Calculated volume per atom and density for crystals of space group Fm-3m

We used VASP 6.6.1 with PBE to calculate the volume per atom and density of 15 crystals of space group Fm-3m. The table shows what came out. The mean atomic mass column is simply worked out from each formula.

<table>
<tr><th>crystal</th><th>mean atomic mass (u)</th><th>volume per atom (Å³)</th><th>density (g/cm³)</th></tr>
<tr><td>Ni3Sn</td><td>74</td><td>13.1</td><td>9.4</td></tr>
<tr><td>MoH3</td><td>25</td><td>5.8</td><td>7.1</td></tr>
<tr><td>ZnCl3</td><td>43</td><td>19.8</td><td>3.6</td></tr>
<tr><td>GaBO6</td><td>22</td><td>11.2</td><td>3.3</td></tr>
<tr><td>AlGe6S</td><td>62</td><td>30.0</td><td>3.4</td></tr>
<tr><td>Al3W</td><td>66</td><td>15.5</td><td>7.1</td></tr>
<tr><td>SbS3</td><td>54</td><td>18.8</td><td>4.8</td></tr>
<tr><td>PtGe3</td><td>103</td><td>17.6</td><td>9.7</td></tr>
<tr><td>KInW2O6</td><td>62</td><td>12.7</td><td>8.1</td></tr>
<tr><td>RbHg6</td><td>184</td><td>35.7</td><td>8.6</td></tr>
<tr><td>Ti3H</td><td>36</td><td>14.4</td><td>4.2</td></tr>
<tr><td>Pr3B</td><td>108</td><td>25.6</td><td>7.0</td></tr>
<tr><td>MoSi3</td><td>45</td><td>14.4</td><td>5.2</td></tr>
<tr><td>AlRu3</td><td>83</td><td>14.0</td><td>9.8</td></tr>
<tr><td>ZnS3</td><td>40</td><td>16.0</td><td>4.2</td></tr>
</table>

Most of the time, the crystals whose mean atomic mass is higher are also the ones whose density is higher. This does not hold for AlGe6S and MoH3, though: the mean atomic mass of AlGe6S is higher (62 u compared with 25 u), yet its density is lower than that of MoH3 (3.4 g/cm³ compared with 7.1 g/cm³). The lower density of AlGe6S comes from the extra space its atoms need. Its volume per atom is 30.0 Å³, while that of MoH3 is 5.8 Å³. This outweighs the heavier atoms of AlGe6S.